### Crystals that contain carbon and their calculated density, density of states near the Fermi level and mean nearest-neighbour distance

I used SIESTA with PBE to calculate the density, density of states near the Fermi level and mean nearest-neighbour distance of 10 crystals that contain carbon, and the table lists the results. The mean atomic mass follows directly from the formula and does not depend on the calculations.

```
crystal    structure  density (g/cm³)  mean atomic mass (u)  DOS within 0.2 eV of the Fermi level (states/eV per atom)  mean nearest-neighbour distance (Å)
MgNi3C         Pm-3m            6.293                 42.48                                                      0.904                               2.0719
Ti3Ge3SnC         Cm            5.944                 61.53                                                      0.655                               2.2864
TiWC           I-4m2           10.344                 81.24                                                      0.575                               2.0648
Zr2Nb3CN4       Immm            7.620                 52.92                                                      0.420                               2.2301
Ta3Nb2C5        R-3m           11.637                 78.87                                                      0.345                               2.2355
Zr3CN2          Immm            6.934                 52.28                                                      0.291                               2.3111
TiTaC2          R-3m            9.744                 63.21                                                      0.288                               2.2018
Zr2CN         P4/mmm            6.842                 52.12                                                      0.254                               2.3293
TiSnC2          R-3m            6.527                 47.65                                                      0.234                               2.2670
MoSi3C4         P3m1            4.205                 28.53                                                      0.176                               1.9219
```

A higher mean atomic mass usually goes together with a higher density in this table. The tendency does not hold for Ti3Ge3SnC and Zr2CN. The mean atomic mass is 61.53 u for Ti3Ge3SnC and 52.12 u for Zr2CN, so it is higher for Ti3Ge3SnC, whereas the density of Ti3Ge3SnC (5.944 g/cm³) is lower than that of Zr2CN (6.842 g/cm³). Ti3Ge3SnC has heavier atoms than Zr2CN but is still less dense, since each atom takes up more room (17.2 Å³ against 12.6 Å³). Ta3Nb2C5 has the highest density in the table, at 11.637 g/cm³, while MoSi3C4 has the lowest, at 4.205 g/cm³.